## Table of formation energy, Young's modulus and elastic constant C12 for crystals that contain sulfur

Formation energy, Young's modulus and elastic constant C12 of 9 crystals that contain sulfur, from r2SCAN+D4 calculations in the unnamed code.

```
crystal	structure	formation energy (eV/atom)	Young's modulus (GPa)	C12 (GPa)
AlGaS3	R3c	-1.013	124.8	81.59
CsS2O6	R-3m	-0.757	233.5	61.30
Ag3SI	R3	-0.255	33.1	48.37
Al2SeS	P-6m2	-0.932	47.0	29.28
Ga3InSe2S2	P3m1	-0.721	47.1	27.73
Ga4TeSe2S	P3m1	-0.611	46.0	25.67
In2SeS	P-6m2	-0.708	38.0	24.70
In2SeS	P-3m1	-0.708	38.3	24.63
K3SI	R3	-1.436	14.2	8.32
```

- Young's modulus and elastic constant C12 tend to rise together in this table.
- Ga4TeSe2S and Ag3SI go against this. Ga4TeSe2S has the higher Young's modulus (46.0 GPa against 33.1 GPa) but a lower elastic constant C12 (25.67 GPa against 48.37 GPa).
- Crystals that contain selenium (5 of them) average 26.40 GPa in elastic constant C12, against 49.89 GPa for the others.
- AlGaS3 tops the table in elastic constant C12 with 81.59 GPa, and K3SI comes last with 8.32 GPa.